# Calculated surface energy and work function of films with (10-10) faces

The table collects the calculated surface energy and work function of 12 films with (10-10) faces, obtained with r2SCAN as implemented in VASP 6.6.1.

| crystal | crystal structure | film | surface energy (J/m²) | work function (eV) |
|---|---|---|---|---|
| Ir(10-10) | hcp | 9.4 Å | 2.4 | 5.604 |
| NiCuSb2(10-10) | P-3m1 | 7.0 Å | 0.7 | 4.817 |
| HfAl2(10-10) | P6_3/mmc | 4.5 Å | 1.8 | 3.885 |
| InAgO2(10-10) | R-3m | 5.7 Å | 1.4 | 5.599 |
| CaCdPb(10-10) | P-62m | 6.7 Å | 0.8 | 3.301 |
| NiSe(10-10) | NiAs type | 9.5 Å | 0.5 | 5.207 |
| Cu3AuSn4(10-10) | P-3m1 | 3.6 Å | 0.6 | 4.480 |
| NiAs(10-10) | NiAs type | 9.4 Å | 0.9 | 5.013 |
| SrAg4Sb2(10-10) | R-3m | 4.1 Å | 0.8 | 3.729 |
| Ta2C(10-10) | CdI2 type | 10.7 Å | 3.8 | 3.675 |
| KBiS2(10-10) | R-3m | 6.0 Å | 0.8 | 2.859 |
| Ti2GaC(10-10) | P6_3/mmc | 10.5 Å | 2.7 | 3.824 |

No clear relation between surface energy and work function is apparent in this table. Averaged over the 3 crystals that contain nickel, the surface energy is 0.7 J/m². For the other crystals, the average is 1.7 J/m².